Crystals of space group I-4m2 that contain oxygen and their calculated elastic constant C13, shear modulus, volume per atom and transverse speed of sound

For this part of the work we calculated the elastic constant C13, shear modulus, volume per atom and transverse speed of sound of 12 crystals of space group I-4m2 that contain oxygen, using SevenNet-0 as implemented in SevenNet, and the results are collected in the table below.

| crystal | C13 (GPa) | shear modulus (GPa) | volume per atom (Å³) | transverse speed of sound (km/s) |
|---|---|---|---|---|
| Ti2SiGeO8 | 156.31 | 65 | 10.420 | 3.89 |
| HfTiSiGeO8 | 146.18 | 78 | 10.982 | 3.68 |
| YTaSi2O8 | 133.53 | 83 | 11.348 | 3.88 |
| Hf2SiGeO8 | 133.88 | 89 | 11.428 | 3.55 |
| ZrHfSiGeO8 | 131.83 | 86 | 11.600 | 3.80 |
| Zr2SiGeO8 | 129.46 | 81 | 11.776 | 4.10 |
| ZrHfGe2O8 | 126.94 | 80 | 12.044 | 3.57 |
| LaTaSi2O8 | 124.93 | 60 | 12.051 | 3.23 |
| Hf2SiSnO8 | 125.35 | 62 | 12.169 | 2.93 |
| TiTaO4 | 101.36 | 35 | 12.620 | 2.35 |
| La2Ti3PdO10 | 79.26 | 50 | 12.637 | 2.97 |
| ZrGeO4 | 134.69 | 48 | 13.018 | 3.16 |

- Of all the entries, Ti2SiGeO8 shows the highest elastic constant C13, namely 156.31 GPa, and La2Ti3PdO10 the lowest, namely 79.26 GPa.
- There is a general tendency for the elastic constant C13 to be lower where the volume per atom is larger, even if not every crystal follows it.
- This tendency does not hold everywhere. ZrGeO4 has a larger volume per atom than ZrHfGe2O8 (13.018 Å³ against 12.044 Å³), yet its elastic constant C13 of 134.69 GPa is higher than the 126.94 GPa of ZrHfGe2O8.
- The values Ti2SiGeO8 156.31 GPa, Zr2SiGeO8 129.46 GPa, Hf2SiGeO8 133.88 GPa, where one element is replaced by the next one down its group, show no steady trend in the elastic constant C13.